This report covers 8 crystals of two elements. For each of them I calculated the Fermi velocity and density of states near the Fermi level with WC in Quantum ESPRESSO 7.5, and the table gives the values. The crystal structures used here had already been relaxed with r2SCAN before I ran these calculations.

| crystal | structure | mean Fermi velocity (×10⁵ m/s) | DOS within 0.2 eV of the Fermi level (states/eV per atom) |
|---|---|---|---|
| SiSn | I-4m2 | 12.21 | 0.414 |
| NiO | rock salt | 3.15 | 0.728 |
| KC2 | I4/mmm | 1.03 | 1.345 |
| ZrHf | WC type | 3.21 | 0.976 |
| Al2In | CdI2 type | 13.00 | 0.426 |
| PtB | Cmcm | 5.61 | 0.359 |
| InSb | I-4m2 | 11.76 | 0.415 |
| TiMo | Cmmm | 4.44 | 1.186 |

The density of states near the Fermi level ranges from 0.359 states/eV per atom for PtB to 1.345 states/eV per atom for KC2. As far as I can see, the Fermi velocity tends to run against the density of states near the Fermi level: where the density of states near the Fermi level is higher, the Fermi velocity is usually lower. The trend fails for Al2In and PtB. Al2In leads in density of states near the Fermi level, 0.426 states/eV per atom to 0.359 states/eV per atom, and yet its Fermi velocity of 13.00 ×10⁵ m/s is higher than the 5.61 ×10⁵ m/s of PtB.